I used UPET with PET-MAD-S 1.6 to calculate the density and volume per atom for 9 crystals of space group Pm. The table gives the values I obtained. I did not calculate the mean atomic mass, since it can be worked out from the chemical formula alone.

| crystal | density (g/cm³) | mean atomic mass (u) | volume per atom (Å³) |
|---|---|---|---|
| Al2GaBN4 | 4.198 | 23.82 | 9.42 |
| Zr2CN | 6.900 | 52.12 | 12.54 |
| Zr5HfN4 | 7.818 | 69.06 | 14.67 |
| TiNb5W2C4 | 9.530 | 77.34 | 13.48 |
| Zr3HfSi2Ge2 | 7.521 | 81.70 | 18.04 |
| Ga10Sb7As2P | 5.371 | 86.52 | 26.75 |
| TiPtIr2Si4 | 10.254 | 92.47 | 14.97 |
| TiPt3Si3Ge | 10.532 | 98.75 | 15.57 |
| CuAg5Sb2 | 9.384 | 105.80 | 18.72 |

The volume per atom ranges from 9.42 Å³ for Al2GaBN4 to 26.75 Å³ for Ga10Sb7As2P. There is a rough trend in the table. The crystals with a higher mean atomic mass usually also have a larger volume per atom. I noticed at least one case that does not fit. With 92.47 u, the mean atomic mass of TiPtIr2Si4 is higher than the 81.70 u of Zr3HfSi2Ge2, but the volume per atom of TiPtIr2Si4 is smaller, at 14.97 Å³ against 18.04 Å³. If I only take the 3 crystals that contain nitrogen, the mean volume per atom is 12.21 Å³. The other crystals give a mean of 17.92 Å³.